**Crystals that contain titanium: mean nearest-neighbour distance and formation energy**

Tabulated are calculated mean nearest-neighbour distance and formation energy (PBE, VASP 6.6.1) for 11 crystals that contain titanium.

```
crystal      structure  mean nearest-neighbour distance (Å)  formation energy (eV/atom)
TiNbAl4CuRu       Pmm2                                2.663                       -0.31
Ti6TaNbSi8        Fmmm                                2.600                       -0.47
HfTi3             Pmmm                                2.883                        0.08
HfTiW2O8          Pmmm                                2.018                       -2.45
HfTi2Pb3O9        Cmmm                                2.112                       -2.38
TiTaMo10        I4/mmm                                2.734                       -0.09
TiTaNbAl9         Fmm2                                2.712                       -0.39
Ti2VMoSi8         C222                                2.507                       -0.50
Y2Zr3Hf2Ti        Fmm2                                3.116                        0.11
TiTa2CrN4         P3m1                                1.951                       -0.80
Ti6CN5           P-3m1                                2.125                       -1.61
```

Where the formation energy is higher, the mean nearest-neighbour distance is usually larger too. An exception is TiTa2CrN4: its formation energy is higher than that of HfTi2Pb3O9 (-0.80 eV/atom against -2.38 eV/atom), yet its mean nearest-neighbour distance is smaller (1.951 Å against 2.112 Å). Extremes of mean nearest-neighbour distance: Y2Zr3Hf2Ti at 3.116 Å and TiTa2CrN4 at 1.951 Å.